# Crystals that contain iron compared by degree of spin polarisation near the Fermi level, maximum atomic spin moment and Fermi velocity

For 7 crystals that contain iron we tabulate the degree of spin polarisation near the Fermi level, maximum atomic spin moment and Fermi velocity. These are computed results, obtained with PBE+rVV10L using VASP. We take the structures as relaxed with PBE, a separate method from the one behind the tabulated values.

| crystal | degree of spin polarisation (%) | max. spin moment of an atom (μB) | mean Fermi velocity (×10⁵ m/s) |
|---|---|---|---|
| FeNiPt (Imm2) | 48.26 | 2.9 | 3.406 |
| FeCo (R-3m) | 66.60 | 2.5 | 2.870 |
| FePdPt (Imm2) | 37.39 | 3.1 | 4.107 |
| AlFe (CsCl type) | 76.38 | 0.7 | 3.044 |
| FeCo (CsCl type) | 56.64 | 2.8 | 3.886 |
| MnFePt (Imm2) | 24.04 | 3.4 | 3.548 |
| FeCoPt (Imm2) | 69.64 | 2.8 | 2.688 |

There is a tendency, rather than a strict rule, for a higher Fermi velocity to accompany a lower degree of spin polarisation near the Fermi level. The trend does not hold for FePdPt and MnFePt. Although the Fermi velocity of FePdPt is higher (4.107 ×10⁵ m/s against 3.548 ×10⁵ m/s), its degree of spin polarisation near the Fermi level of 37.39 % is higher than the 24.04 % of MnFePt. The Fermi velocity ranges from 2.688 ×10⁵ m/s for FeCoPt up to 4.107 ×10⁵ m/s for FePdPt.